For 8 crystals of space group Pnma that contain oxygen, the band gap, mean nearest-neighbour distance and density below were calculated with r2SCAN using the unnamed plane-wave code.

| crystal | band gap (eV) | mean nearest-neighbour distance (Å) | density (g/cm³) |
|---|---|---|---|
| Na3PO4 | 4.5 | 1.8012 | 2.483 |
| WO2 | 0.0 | 1.9759 | 10.075 |
| CaVO3 | 0.0 | 1.9991 | 4.369 |
| Al2GeO4F2 | 5.2 | 1.7812 | 4.164 |
| ThO2 | 4.0 | 2.3351 | 10.645 |
| ZnGeO3 | 2.8 | 1.9136 | 6.670 |
| Y3NbO7 | 3.5 | 2.0895 | 5.380 |
| VO2 | 0.0 | 1.8449 | 4.353 |

The largest mean nearest-neighbour distance belongs to ThO2 (2.3351 Å), the smallest mean nearest-neighbour distance to Al2GeO4F2 (1.7812 Å). As a rule, the mean nearest-neighbour distance is larger where the density is higher. WO2 is an exception: its density is higher than that of Y3NbO7 (10.075 g/cm³ against 5.380 g/cm³), yet its mean nearest-neighbour distance is smaller (1.9759 Å against 2.0895 Å).